Computed volume per atom and bulk modulus for a set of crystals that contain sulfur

All entries in the table below, the volume per atom and bulk modulus of 9 crystals that contain sulfur, are results of calculations with MACE-MPA-0 performed in MACE.

```json
[
  {"crystal": "Zn7HgS8", "structure": "P3m1", "volume per atom (Å³)": 21.0, "bulk modulus (GPa)": 66.86},
  {"crystal": "Ca4SeS3O12", "structure": "Pm", "volume per atom (Å³)": 14.5, "bulk modulus (GPa)": 62.20},
  {"crystal": "CrCuWS4", "structure": "P2/m", "volume per atom (Å³)": 20.1, "bulk modulus (GPa)": 47.99},
  {"crystal": "Mg3Cd2Se2S3", "structure": "R3m", "volume per atom (Å³)": 26.0, "bulk modulus (GPa)": 48.48},
  {"crystal": "Zn3CdHg2Se3S3", "structure": "Cm", "volume per atom (Å³)": 25.0, "bulk modulus (GPa)": 48.88},
  {"crystal": "SnSO", "structure": "Imma", "volume per atom (Å³)": 19.1, "bulk modulus (GPa)": 51.03},
  {"crystal": "Cd2TeS", "structure": "R3m", "volume per atom (Å³)": 31.3, "bulk modulus (GPa)": 40.06},
  {"crystal": "AlGaIn6Te7S", "structure": "Cm", "volume per atom (Å³)": 33.0, "bulk modulus (GPa)": 18.59},
  {"crystal": "Cs2Y2Hg2SeS5", "structure": "Amm2", "volume per atom (Å³)": 30.7, "bulk modulus (GPa)": 26.34}
]
```

In this set, no crystal exceeds Zn7HgS8 in bulk modulus (66.86 GPa), and none falls below AlGaIn6Te7S (18.59 GPa). The bulk modulus and the volume per atom broadly run against each other: where the bulk modulus is higher, the volume per atom is usually smaller. Compare Zn7HgS8 with SnSO. Although Zn7HgS8 has the higher bulk modulus (66.86 GPa versus 51.03 GPa), its volume per atom of 21.0 Å³ is larger than that of SnSO, which is 19.1 Å³.

These results say nothing about whether the crystals can all be made. Some of them exist only on paper.